Using UPET 0.3.1 with PET-OMat-S, the minimum optical phonon frequency, maximum zone-centre phonon frequency without LO shift and density were computed for 11 crystals that contain tantalum. The table below summarises the results. The mean atomic mass did not come from the calculations. It was obtained directly from the formula of each crystal.

```
crystal            min. optical phonon at Γ (cm⁻¹)  max. phonon at Γ, no LO shift (cm⁻¹)  mean atomic mass (u)  density (g/cm³)
TaMoCN (Pmm2)                                  200                                   675                  75.7            11.73
Ti2TaAl2W3 (C2)                                 70                                   322                 110.3            11.31
Ti2TaWN2 (P4mm)                                 74                                   544                  81.4            10.79
TaAl2Ni (I-4m2)                                131                                   367                  73.4             8.27
TaMoN2 (P-6)                                   137                                   669                  76.2            11.33
TaNb3C2N2 (Cm)                                 127                                   692                  64.0             8.14
Ba2ScTaO6 (Fm-3m)                              111                                   779                  59.7             6.89
ZrTaSi2 (Pmc2_1)                                88                                   421                  82.1             8.31
ZrTa3C4 (Pmmm)                                  81                                   655                  85.3            12.19
Ta3SbO10 (Amm2)                                 19                                   983                  58.9             5.58
Hf2TaNbC4 (C2/m)                               119                                   692                  84.9            11.88
```

No crystal in the table exceeded ZrTa3C4 in density (12.19 g/cm³), and none fell below Ta3SbO10 (5.58 g/cm³). Crystals with a higher mean atomic mass tended to have a higher density as well.

Compared with TaMoCN, ZrTaSi2 had a higher mean atomic mass, 82.1 u against 75.7 u, and yet a lower density, 8.31 g/cm³ against 11.73 g/cm³, contrary to the tendency. The lower density of ZrTaSi2 compared with TaMoCN came from packing, not mass. Its atoms took up more room (16.409 Å³ against 10.722 Å³), while their mean mass was in fact the higher.